**Crystals that contain titanium: c-axis lattice thermal conductivity at 300 K and formation energy**

Below are c-axis lattice thermal conductivity at 300 K and formation energy of 6 crystals that contain titanium. All values come from PBEsol calculations in the unnamed code. Some of these crystals exist only on paper, and calculations of this kind cannot show which of them can be made.

| crystal | structure | c-axis lattice thermal conductivity at 300 K (W/(m K)) | formation energy (eV/atom) |
|---|---|---|---|
| HfTiGe2O8 | I-4 | 3.70 | -2.487 |
| Ba2ZrTiO6 | P4mm | 4.80 | -3.286 |
| Ba3Zr2TiO9 | P-3m1 | 5.01 | -3.328 |
| Ba3TiSn2O9 | P-3m1 | 5.40 | -2.616 |
| TiSnO4 | I4_1md | 6.36 | -2.382 |
| MgTiO3 | R3c | 11.13 | -3.017 |

The highest c-axis lattice thermal conductivity at 300 K is found for MgTiO3 and the lowest c-axis lattice thermal conductivity at 300 K for HfTiGe2O8, at 11.13 W/(m K) and 3.70 W/(m K). The formation energy and the c-axis lattice thermal conductivity at 300 K show no clear relation in this table.